The following table contains calculated values of volume per atom and band gap for 18 crystals of space group Pm. The calculations were carried out in ABINIT with PBEsol. It should be kept in mind that the mean atomic mass follows from the formula and is not a result of the calculations.

\begin{tabular}{lrrr}
\hline
crystal & volume per atom (Å³) & mean atomic mass (u) & band gap (eV) \\
\hline
AlGa2InSb3P & 27.9 & 84.69 & 0.000 \\
Zn3CdTe2Se2 & 26.4 & 90.21 & 0.555 \\
Cd4SeS3 & 25.6 & 78.10 & 0.830 \\
AlGa3Sb2As2 & 25.5 & 78.69 & 0.234 \\
GaInAsP & 24.0 & 72.61 & 0.245 \\
Al3GaSbAs2P & 23.6 & 56.66 & 0.573 \\
AlGa3SbAs2P & 23.4 & 67.34 & 0.403 \\
ZrHfTi2O8 & 18.5 & 41.12 & 3.466 \\
K2IClO6 & 18.3 & 33.65 & 3.570 \\
K2PNO6 & 17.1 & 21.92 & 3.037 \\
ScAl2InN4 & 12.4 & 33.72 & 2.207 \\
NaNbO3 & 12.4 & 32.78 & 1.964 \\
RbNa3Li4O4 & 12.3 & 20.52 & 2.493 \\
Li4H8Br3ClO4 & 11.9 & 18.75 & 4.547 \\
ZrHfGeSnO8 & 11.7 & 49.09 & 2.046 \\
Li4H8BrCl3O4 & 11.2 & 14.30 & 5.074 \\
Zr2SiGeO8 & 10.6 & 34.26 & 2.346 \\
Si2GeSnO8 & 9.3 & 31.29 & 2.293 \\
\hline
\end{tabular}

A larger volume per atom mostly goes with a higher mean atomic mass in this table, but not in every case. The trend does not hold everywhere. Compared with ZrHfGeSnO8, K2PNO6 has a larger volume per atom (17.1 Å³ against 11.7 Å³), but its mean atomic mass is lower (21.92 u against 49.09 u). A further exception is found for RbNa3Li4O4 and Zr2SiGeO8. The larger volume per atom is held by RbNa3Li4O4 (12.3 Å³ against 10.6 Å³), yet its mean atomic mass is lower: 20.52 u compared with 34.26 u for Zr2SiGeO8.